**Crystals that contain zinc: calculated density and maximum zone-centre phonon frequency without LO shift**

The table below lists the density and maximum zone-centre phonon frequency without LO shift of 8 crystals that contain zinc, calculated at the PET-OMat-S level with UPET.

| crystal | density (g/cm³) | max. phonon at Γ, no LO shift (cm⁻¹) |
|---|---|---|
| GdZnHgPt (F-43m) | 12.5 | 122.8 |
| ThZn4Co (Cmcm) | 8.6 | 239.1 |
| Zn6GaBi (R-3m) | 7.4 | 162.5 |
| SrZnPdGe2 (I-4m2) | 6.6 | 194.7 |
| ZnGeN2 (Ima2) | 5.0 | 825.7 |
| MgZn3Cd3Se7 (R3m) | 4.9 | 300.7 |
| Zn2CdSe2S (I-4m2) | 4.9 | 269.7 |
| Mg3ZnS4 (Pm-3m) | 3.1 | 301.1 |

The density ranges from 3.1 g/cm³ for Mg3ZnS4 to 12.5 g/cm³ for GdZnHgPt. The maximum zone-centre phonon frequency without LO shift tends to decrease as the density increases, so that crystals whose density is higher mostly show a lower maximum zone-centre phonon frequency without LO shift. This trend does not hold for every pair, however. Of ZnGeN2 and MgZn3Cd3Se7, ZnGeN2 has the higher density (5.0 g/cm³ against 4.9 g/cm³), yet its maximum zone-centre phonon frequency without LO shift (825.7 cm⁻¹) is higher than that of MgZn3Cd3Se7 (300.7 cm⁻¹). It should be kept in mind that calculations of this kind leave open whether every one of these crystals can be made, as some exist only on paper.